**Lattice parameter b, lattice parameter c and volume per atom across crystals of space group F222 that contain silicon**

The table lists the lattice parameter b, lattice parameter c and volume per atom of 9 crystals of space group F222 that contain silicon, calculated with PBEsol in SIESTA.

| crystal | b (Å) | c (Å) | volume per atom (Å³) |
|---|---|---|---|
| HfNiSi2Ge2 | 8.0892 | 9.0672 | 15.157 |
| VNiSi2Ge2 | 7.8737 | 9.0185 | 13.391 |
| ZrTiSi2Ge2 | 8.5924 | 8.8855 | 16.007 |
| ZrTiSi4 | 8.4159 | 8.7468 | 15.111 |
| NbNiSi2Ge2 | 8.0907 | 9.1916 | 14.472 |
| ScNbSi4 | 8.3945 | 8.7639 | 15.059 |
| TiTaSi4 | 8.2318 | 8.5942 | 14.072 |
| ZrNiSi2Ge2 | 8.1204 | 9.1201 | 15.342 |
| TiNiSi2Ge2 | 7.9861 | 8.8018 | 14.037 |

In general, where the volume per atom is larger, the lattice parameter b is larger too. Compare HfNiSi2Ge2 and TiTaSi4. The volume per atom of HfNiSi2Ge2 is larger, 15.157 Å³ against 14.072 Å³, yet its lattice parameter b of 8.0892 Å is smaller than the 8.2318 Å of TiTaSi4. The tendency also fails for ZrNiSi2Ge2 relative to ZrTiSi4. The volume per atom of ZrNiSi2Ge2 is larger, at 15.342 Å³ against 15.111 Å³, but its lattice parameter b is smaller, at 8.1204 Å against 8.4159 Å.